# Computed density, density of states near the Fermi level and mean nearest-neighbour distance for crystals that contain copper

For 10 crystals that contain copper, the density, density of states near the Fermi level and mean nearest-neighbour distance were calculated with TPSS using VASP. The results are tabulated below. Mean atomic masses were taken from the chemical formulas, not from the calculations.

```
crystal             density (g/cm³)  DOS within 0.2 eV of the Fermi level (states/eV per atom)  mean nearest-neighbour distance (Å)  mean atomic mass (u)
CuHg (CsCl type)               13.5                                                        0.3                               2.7604                 132.1
Al4CuPt3 (R3)                  10.9                                                        0.2                               2.5656                  94.6
In5Ni4Cu (P4/m)                 9.4                                                        0.4                               2.6871                  87.2
NiCu2Sn (Heusler)               9.4                                                        0.4                               2.5973                  76.1
ZnCu (CsCl type)                8.6                                                        0.2                               2.5254                  64.5
CuSn2 (I4/mmm)                  7.9                                                        0.4                               2.8538                 100.3
TiCu3 (Cu3Au type)              7.6                                                        1.4                               2.6464                  59.6
AlNiCu2 (R-3m)                  7.3                                                        0.6                               2.5185                  53.2
YCu (CsCl type)                 6.2                                                        0.6                               2.9863                  76.2
Cu2O3 (Pn-3m)                   5.7                                                        0.9                               2.0241                  35.0
```

In general, the density was lower where the density of states near the Fermi level was higher. An exception appeared between TiCu3 and YCu. The density of states near the Fermi level was 1.4 states/eV per atom for TiCu3 and 0.6 states/eV per atom for YCu, but the density was 7.6 g/cm³ and 6.2 g/cm³, so the density of TiCu3 was higher.